**Calculated mean nearest-neighbour distance, layer spacing and energy above the bulk for sheets that contain selenium**

rVV10 calculations in VASP 6.6.1 gave the mean nearest-neighbour distance, layer spacing and energy above the bulk listed here for 15 sheets that contain selenium.

\begin{tabular}{lrrrr}
\hline
crystal & form & mean nearest-neighbour distance (Å) & layer spacing (Å) & energy above the bulk (J/m²) \\
\hline
HfSe2 & 2 layers & 2.707 & 6.372 & 0.36 \\
Hf2SeS3 & 2 layers & 2.586 & 5.990 & 0.39 \\
TiSnSe4 & 2 layers & 2.627 & 6.146 & 0.41 \\
InSbSe3 & 2 layers & 2.825 & 9.424 & 0.41 \\
SnBiSbSe4 & 2 layers & 2.947 & 13.210 & 0.42 \\
AsSe2 & 2 layers & 2.436 & 5.160 & 0.43 \\
GaInSe2 & 2 layers & 2.571 & 5.032 & 0.45 \\
TiSeS & 2 layers & 2.486 & 5.975 & 0.45 \\
MoSe2 & 4 layers & 2.574 & 6.569 & 0.47 \\
MoSeS & 5 layers & 2.485 & 6.404 & 0.50 \\
SbSe2 & 2 layers & 2.572 & 5.075 & 0.50 \\
MoTeSe & 2 layers & 2.646 & 6.866 & 0.52 \\
PtSe2 & 3 layers & 2.570 & 5.277 & 0.55 \\
GeSnSe2 & 2 layers & 2.671 & 5.761 & 0.56 \\
GeSb2Te3Se & 2 layers & 2.978 & 13.922 & 0.60 \\
\hline
\end{tabular}

Across these crystals, mean nearest-neighbour distance and energy above the bulk do not follow each other in any clear way.